VASP 6.6.1 calculations at the PBE level gave the volume per atom and density of the 15 crystals of space group C2 listed here. The mean atomic mass is not a calculated result but follows from the formula.

```
crystal,volume per atom (Å³),mean atomic mass (u),density (g/cm³)
Hf4Si4HO16,10.63,43.3,6.77
GaInO2,13.26,54.1,6.78
AlN,16.02,20.5,2.12
LiCl,17.03,21.2,2.07
Mg5NiS6,17.19,31.0,3.00
Mg3ZnS4,17.58,33.3,3.15
Be3Cl2,19.95,19.6,1.63
Be3CdSe4,20.09,56.9,4.70
Al5P2,20.70,28.1,2.26
Al3BAs4,21.07,48.9,3.86
AlB3Sb4,21.07,68.3,5.38
SrO,22.23,51.8,3.87
Ge2Sn,22.56,88.0,6.48
CuSb2,23.28,102.4,7.30
ZnBe3Te4,24.41,75.4,5.13
```

Crystals with a higher mean atomic mass mostly have a larger volume per atom. Hf4Si4HO16 runs against this: its mean atomic mass is higher than that of Be3Cl2 (43.3 u against 19.6 u), but its volume per atom is smaller (10.63 Å³ against 19.95 Å³).